Computed volume per atom, density and maximum zone-centre phonon frequency without LO shift of crystals of space group R-3

We calculated the volume per atom, density and maximum zone-centre phonon frequency without LO shift of 14 crystals of space group R-3 with MACE-MPA-0. The runs were done in MACE 0.3.16. The table below collects the results. We list the mean atomic mass for reference. It derives from the formula, not from the calculations.

| crystal | mean atomic mass (u) | volume per atom (Å³) | density (g/cm³) | max. phonon at Γ, no LO shift (cm⁻¹) |
|---|---|---|---|---|
| FeNiC2O6 | 23.5 | 9.7 | 4.0 | 1328.17 |
| MgTiO3 | 24.0 | 10.6 | 3.8 | 698.12 |
| FeNiSi2O6 | 26.7 | 11.1 | 4.0 | 998.25 |
| MgAg2C2O6 | 32.7 | 11.7 | 4.6 | 1355.58 |
| FeNiGe2O6 | 35.6 | 11.4 | 5.2 | 610.94 |
| ZnGeCl6 | 43.8 | 23.5 | 3.1 | 300.00 |
| CaLa2SiO6 | 44.2 | 12.6 | 5.8 | 677.12 |
| BaY2FeO6 | 46.7 | 15.7 | 4.9 | 529.90 |
| La2ZnSiO6 | 46.7 | 11.6 | 6.7 | 687.20 |
| La2VCrO6 | 47.7 | 12.4 | 6.4 | 661.76 |
| MgHfO3 | 50.2 | 11.8 | 7.1 | 633.21 |
| Zr7Pb2O16 | 52.4 | 13.3 | 6.5 | 712.95 |
| La2FeBiO6 | 63.9 | 14.9 | 7.1 | 510.74 |
| ScInBi2O6 | 67.4 | 15.0 | 7.5 | 596.92 |

The maximum zone-centre phonon frequency without LO shift reaches its maximum of 1355.58 cm⁻¹ for MgAg2C2O6. Its minimum, 300.00 cm⁻¹, belongs to ZnGeCl6. We observe an inverse trend between the maximum zone-centre phonon frequency without LO shift and the volume per atom. Exceptions may occur. An exception appears for Zr7Pb2O16 and FeNiGe2O6. Their maximum zone-centre phonon frequencies without LO shift are 712.95 cm⁻¹ and 610.94 cm⁻¹, so the maximum zone-centre phonon frequency without LO shift of Zr7Pb2O16 is higher. Their volumes per atom are 13.3 Å³ and 11.4 Å³, so the volume per atom of Zr7Pb2O16 is larger. We separate the 3 crystals that contain nickel from the rest. Their mean maximum zone-centre phonon frequency without LO shift is 979.12 cm⁻¹, against 669.41 cm⁻¹ for the others. Along the series FeNiC2O6 1328.17 cm⁻¹, FeNiSi2O6 998.25 cm⁻¹, FeNiGe2O6 610.94 cm⁻¹, one element moves down its group. The maximum zone-centre phonon frequency without LO shift falls at each step.